The change in volume per atom and distance to the site's neighbours reported here for 16 point defects in crystals that contain chromium are calculated values. I obtained them with MACE-MPA-0, as implemented in MACE 0.3.16, and list them in the table.

```
crystal     crystal structure                      defect  change in volume (%)  mean distance to neighbours (Å)
LaCrO3                   R-3c  Sr-doped, cell of 40 atoms                -0.480                             2.74
MnCrAs                 P4/nmm  Ti-doped, cell of 24 atoms                -0.290                             2.63
CrMo3N4                 P-6m2  Mn-doped, cell of 32 atoms                -0.162                             2.07
CrFeRh2                I4/mmm                    6.25% Ir                -0.018                             2.65
NaCrSe2                  R-3m  Ti-doped, cell of 28 atoms                 0.184                             2.62
Ti3Cr3C2N4               P3m1                    11.1% Mn                 0.205                             2.04
TaCrO4                   Cmmm  Nb-doped, cell of 24 atoms                 0.221                             2.02
HfCr3N4                 Pm-3m  Nb-doped, cell of 32 atoms                 0.569                             2.20
TaCrC2                   R-3m                    14.3% Mn                 0.753                             2.12
ZrTi3CrN5                I4mm                    6.67% Sn                 1.396                             2.19
TaCr3CN3                 P3m1  Si-doped, cell of 32 atoms                 2.371                             2.36
NbCrP                    Pnma                      25% Zr                 2.612                             2.85
Cr3MoB4                  Amm2                     16.7% W                 2.883                             2.29
TiCrB                   P-62m                    11.1% Cl                 3.242                             2.39
NbCrW2N4                 P3m1                     12.5% S                 4.769                             2.41
Ti3CrN4                 Pm-3m  Bi-doped, cell of 32 atoms                 6.372                             2.31
```

Across this set, the change in volume per atom does not follow the distance to the site's neighbours in any clear way. With distances to the site's neighbours of 2.29 Å and 2.31 Å, Cr3MoB4 with 16.7% W and Bi-doped Ti3CrN4 are almost alike in this respect. Their changes in volume per atom, however, are distinctly different: 2.883 % and 6.372 %. The mean distance to the site's neighbours is 2.23 Å among the 7 crystals that contain nitrogen and 2.48 Å among those that do not. Of the crystals in the table, NbCrP with 25% Zr has the largest distance to the site's neighbours, 2.85 Å, and Nb-doped TaCrO4 has the smallest, 2.02 Å.